# Surface energy and mean nearest-neighbour distance in a set of films with (110) faces

This table reports calculated surface energy and mean nearest-neighbour distance for 8 films with (110) faces. The calculations were made with PET-OMAD-S in UPET.

\begin{tabular}{lrrrr}
\hline
crystal & crystal structure & film & surface energy (J/m²) & mean nearest-neighbour distance (Å) \\
\hline
CsI(110) & CsCl type & 19.1 Å & 0.11 & 3.8653 \\
AlAu2(110) & I4/mmm & 4.7 Å & 0.80 & 2.7374 \\
CdS(110) & rock salt & 9.5 Å & 0.74 & 2.6155 \\
Al4Pt(110) & I4/m & 8.8 Å & 0.81 & 2.5583 \\
VWSi4(110) & C2/m & 8.8 Å & 2.43 & 2.5025 \\
AlAs(110) & zinc blende & 18.1 Å & 0.79 & 2.4464 \\
GaP(110) & zinc blende & 21.1 Å & 0.88 & 2.3430 \\
Mg2C(110) & antifluorite & 15.3 Å & 1.39 & 2.3042 \\
\hline
\end{tabular}

Of the crystals in the table, CsI(110) has the largest mean nearest-neighbour distance (3.8653 Å) and Mg2C(110) the smallest (2.3042 Å). Where one crystal has a larger mean nearest-neighbour distance than another, its surface energy is in most cases lower. Compared with AlAs(110), Al4Pt(110) has a larger mean nearest-neighbour distance, 2.5583 Å against 2.4464 Å. Its surface energy, however, is higher: 0.81 J/m² for Al4Pt(110) and 0.79 J/m² for AlAs(110).